### Table of band gap and ionisation energy across sheets that contain tellurium

For 6 sheets that contain tellurium we calculated the band gap and ionisation energy with optB86b-vdW, using VASP. The results are collected in the table below. The structures used here were first relaxed with r2SCAN+D3(BJ). The tabulated values were then calculated on those fixed structures.

| crystal | form | band gap (eV) | ionisation energy (eV) |
|---|---|---|---|
| Sn4TeSe4S3 | single layer | 0.695 | 6.10 |
| AsPTe3 | 3 layers | 0.321 | 4.62 |
| TiGeTe6 | 2 layers | 0.328 | 4.90 |
| As2Te3 | 2 layers | 0.511 | 4.87 |
| BiSbTe3 | single layer | 0.765 | 5.28 |
| GaTe | 2 layers | 1.003 | 5.05 |

The highest ionisation energy in the table belongs to Sn4TeSe4S3, and the lowest ionisation energy belongs to AsPTe3. Sorting by band gap and by ionisation energy gives broadly similar orders, since crystals with a larger band gap tend to have a higher ionisation energy. When GaTe and Sn4TeSe4S3 are compared, the tendency is reversed: GaTe has the larger band gap, 1.003 eV against 0.695 eV, yet its ionisation energy is lower, 5.05 eV against 6.10 eV.